## Results for crystals that contain tellurium: volume per atom, minimum direct gap and formation energy

For 6 crystals that contain tellurium, the volume per atom, minimum direct gap and formation energy were calculated with PBE+D3(BJ) in VASP. The values are collected in the following table. The mean atomic mass requires no calculation, since it is determined by the formula alone.

| crystal | structure | volume per atom (Å³) | mean atomic mass (u) | minimum direct gap (eV) | formation energy (eV/atom) |
|---|---|---|---|---|---|
| Te3Cl2 | P2_1/c | 29.994 | 91 | 1.333 | -0.35 |
| Ga2In2TeSe3 | Pm | 28.209 | 92 | 0.270 | -0.43 |
| HgPbTeSe | P6_3mc | 35.218 | 154 | 0.630 | -0.08 |
| Y4Te3S3 | R3m | 27.792 | 83 | 0.864 | -1.72 |
| LuAgTeSe | R3m | 24.776 | 122 | 1.759 | -0.96 |
| Bi2As4Te8Se | Cm | 28.661 | 121 | 0.277 | -0.09 |

- Crystals with a higher formation energy tend to have a larger volume per atom as well.
- One counterexample is LuAgTeSe, whose formation energy of -0.96 eV/atom is higher than that of Y4Te3S3 (-1.72 eV/atom). Its volume per atom of 24.776 Å³ is nevertheless smaller than the 27.792 Å³ found for Y4Te3S3.
- Among these crystals, HgPbTeSe has the highest formation energy, at -0.08 eV/atom, and Y4Te3S3 the lowest, at -1.72 eV/atom.